## Point defects in crystals that contain fluorine and their gap between filled and empty levels and maximum atomic spin moment

The table holds 7 point defects in crystals that contain fluorine. It lists their gap between filled and empty levels and maximum atomic spin moment. VASP was used to compute these with SCAN. A separate relaxation with PBE gave the crystal structures.

\begin{tabular}{lrrrr}
\hline
crystal & crystal structure & defect & gap between filled and empty levels (eV) & max. spin moment of an atom (μB) \\
\hline
LiMnF3 & P6\_322 & Cu interstitial, cell of 31 atoms & 0.1 & 4.6 \\
Cs2NaYF6 & Fm-3m & 16.7\% S & 0.0 & 0.6 \\
Rb2SnF6 & P-3 & F vacancy, cell of 26 atoms & 1.2 & 0.4 \\
MgF2 & P4\_2/mnm & H interstitial, cell of 25 atoms & 3.2 & 0.4 \\
CaClF & P6\_3/mmc & H interstitial, cell of 25 atoms & 2.7 & 0.4 \\
CaAlF5 & C2/c & Pb-doped, cell of 28 atoms & 0.4 & 0.3 \\
Na2LiF3 & P-3m1 & Na vacancy, cell of 23 atoms & 0.0 & 0.1 \\
\hline
\end{tabular}

The gap between filled and empty levels and the maximum atomic spin moment seem unrelated in this set.